The table lists maximum atomic spin moment and work function for 6 single layers. All values were calculated with LDA in GPAW 26.7.0. All crystal structures come from an earlier relaxation with rVV10.

```
crystal     max. spin moment of an atom (μB)  work function (eV)
TiVP2Te6                               1.976                4.48
FeNiI4                                 3.293                5.36
CrSe2                                  2.287                5.73
CoCl2                                  2.419                5.92
Fe2P2Se3S3                             3.195                5.20
CdFeBr4                                3.359                5.52
```

The maximum atomic spin moment and the work function show no clear relation in this table. For maximum atomic spin moment, CdFeBr4 leads with 3.359 μB. TiVP2Te6 comes last with 1.976 μB. The 3 crystals that contain iron have a mean maximum atomic spin moment of 3.282 μB. The others average 2.227 μB.